For 9 crystals that contain vanadium, volume per atom, formation energy and maximum atomic spin moment were calculated with PBE+U, using VASP. The results are collected below.

```
crystal     structure  volume per atom (Å³)  formation energy (eV/atom)  max. spin moment of an atom (μB)
VB2O4F           P3_2                   8.7                      -2.745                               1.9
V4Cu3AgO12       Immm                  10.1                      -1.759                               1.1
NaVSnO4        Pmc2_1                  12.2                      -2.224                               1.9
NaLi2VO3     P4_2/mnm                  12.2                      -2.019                               1.8
Sr4VMo2O12        P-1                  12.9                      -2.791                               1.0
Na4VCuO5         Cmcm                  13.0                      -1.872                               1.0
K2La2V3O10     I4/mmm                  13.3                      -2.905                               1.0
Rb2LiVF6         R-3m                  14.7                      -3.196                               1.9
RbKVF5           C2/m                  17.0                      -3.204                               1.9
```

RbKVF5 and VB2O4F mark the two ends of the range in volume per atom, with 17.0 Å³ and 8.7 Å³. In general, the volume per atom decreases as the formation energy increases, though not in every case. The trend does not always hold. Na4VCuO5 has a higher formation energy than VB2O4F (-1.872 eV/atom against -2.745 eV/atom), yet its volume per atom is larger: 13.0 Å³ compared with 8.7 Å³. Similar formation energy does not mean similar volume per atom: VB2O4F and Sr4VMo2O12 have formation energies of -2.745 eV/atom and -2.791 eV/atom, yet volumes per atom of 8.7 Å³ and 12.9 Å³.